### Calculated volume per atom and density of states at the Fermi level of crystals of two elements

The entries of the following table give the volume per atom and density of states at the Fermi level of 9 crystals of two elements, as computed with rSCAN in VASP 6.6.1.

```
crystal            volume per atom (Å³)  DOS at the Fermi level (states/eV per atom)
VN (rock salt)                      8.6                                        0.861
NiCu (WC type)                     10.9                                        0.716
VN (WC type)                        8.5                                        0.107
VN (NiAs type)                      8.6                                        0.548
VN (P4/nmm)                         8.6                                        0.691
NiCu (R-3m)                        10.8                                        0.744
In2Au (CdI2 type)                  23.5                                        0.364
NiCu (CsCl type)                   10.9                                        1.317
Ag2Au (CdI2 type)                  17.3                                        0.257
```

Among all entries, the highest density of states at the Fermi level is found for NiCu (CsCl type) and the lowest density of states at the Fermi level for VN (WC type), with values of 1.317 states/eV per atom and 0.107 states/eV per atom respectively. Neither a rising nor a falling tendency of the density of states at the Fermi level with the volume per atom can be made out in these data.